Gap between filled and empty levels and maximum atomic spin moment of point defects in crystals that contain fluorine

For 6 point defects in crystals that contain fluorine we calculated the gap between filled and empty levels and maximum atomic spin moment with PBE in ABINIT 10.8.3, and the table collects those values.

| crystal | crystal structure | defect | gap between filled and empty levels (eV) | max. spin moment of an atom (μB) |
|---|---|---|---|---|
| BaMgCl2F2 | Cm | O-doped, cell of 24 atoms | 1.39 | 0.723 |
| SnF2 | P4_12_12 | In-doped, cell of 24 atoms | 0.40 | 0.380 |
| AlF3 | ReO3 type | Al vacancy, cell of 31 atoms | 0.12 | 0.362 |
| SrCaF4 | P4/mmm | Bi-doped, cell of 24 atoms | 0.80 | 0.335 |
| BeF2 | P3_121 | 16.7% Li | 0.00 | 0.217 |
| BaSrF4 | R-3m | K-doped, cell of 24 atoms | 0.00 | 0.109 |

If you sort by maximum atomic spin moment, you'll see that the gap between filled and empty levels mostly goes up along with it, so a larger maximum atomic spin moment tends to come with a larger gap between filled and empty levels. Not every crystal fits, though. In-doped SnF2 has a maximum atomic spin moment of 0.380 μB against 0.335 μB for Bi-doped SrCaF4, but its gap between filled and empty levels, at 0.40 eV, is smaller than the 0.80 eV of Bi-doped SrCaF4.